I calculated the minimum direct gaps of 13 crystals of space group R-3m with LDA. The program used was PySCF 2.15.1. The results are collected in the table. These calculations start from structures that had already been relaxed with PBEsol. The mean atomic mass follows from the formula alone. No calculation was needed for it.

```
crystal	mean atomic mass (u)	minimum direct gap (eV)
Pb2SeS	131.36	0.16
Ba2SbCl	107.97	0.97
Ba2NCl	81.03	1.04
Ba2AsCl	96.26	1.15
Ba2PCl	85.27	1.23
K4TaAlCl12	43.87	1.49
Ca2PCl	36.65	1.62
Ca2PBr	47.76	1.80
K4TaInCl12	48.75	1.88
SiGe5N8	35.95	2.05
RbScS2	48.64	2.32
CdCN2	38.11	2.32
LiScS2	29.00	2.33
```

The table spans values of the minimum direct gap from 0.16 eV to 2.33 eV. The top value is found for LiScS2. The bottom value is found for Pb2SeS. The columns for minimum direct gap and mean atomic mass show a trend. The mean atomic mass mostly decreases as the minimum direct gap increases. The trend does not hold for RbScS2 and Ca2PCl. RbScS2 has a minimum direct gap of 2.32 eV, while Ca2PCl has 1.62 eV. However, RbScS2 has a mean atomic mass of 48.64 u, which is higher than the 36.65 u of Ca2PCl. Likewise, K4TaInCl12 and K4TaAlCl12 go against the tendency. The minimum direct gap is larger for K4TaInCl12 (1.88 eV) than for K4TaAlCl12 (1.49 eV). The mean atomic mass of K4TaInCl12 (48.75 u) is nevertheless higher than that of K4TaAlCl12 (43.87 u). The series Ba2NCl 1.04 eV, Ba2PCl 1.23 eV, Ba2AsCl 1.15 eV, Ba2SbCl 0.97 eV follows one group of the periodic table downward. The minimum direct gap goes up and down along this series.